# Elastic constant C11 and Young's modulus calculated for crystals that contain sulfur

The following table contains elastic constant C11 and Young's modulus for 8 crystals that contain sulfur. The values were calculated with UPET at the PET-OMAD-S level.

\begin{tabular}{lrr}
\hline
crystal & C11 (GPa) & Young's modulus (GPa) \\
\hline
Zn2BeS3 (P3m1) & 138 & 101.21 \\
Sc2ZnS4 (spinel) & 116 & 99.25 \\
Ge2SeS3 (R-3m) & 110 & 89.24 \\
TiZnCu2S4 (I-42m) & 101 & 48.70 \\
Mg2HgS3 (P3m1) & 84 & 43.96 \\
Sn2SeS3 (R-3m) & 79 & 64.66 \\
BeCd3Se2S2 (P3m1) & 77 & 49.24 \\
MgAg2SnS4 (I-4) & 70 & 44.87 \\
\hline
\end{tabular}

The Young's modulus ranges from 43.96 GPa for Mg2HgS3 to 101.21 GPa for Zn2BeS3. The Young's modulus is mostly higher where the elastic constant C11 is higher. An exception is formed by TiZnCu2S4 and Sn2SeS3: the elastic constant C11 of TiZnCu2S4 (101 GPa) is higher than that of Sn2SeS3 (79 GPa), yet its Young's modulus (48.70 GPa) is lower than that of Sn2SeS3 (64.66 GPa). For Mg2HgS3 relative to BeCd3Se2S2, too, the tendency is not observed. With 84 GPa against 77 GPa, the elastic constant C11 of Mg2HgS3 is higher, whereas its Young's modulus of 43.96 GPa is lower than the value of 49.24 GPa found for BeCd3Se2S2. The 3 crystals that contain zinc have a mean Young's modulus of 83.05 GPa, the others one of 58.39 GPa.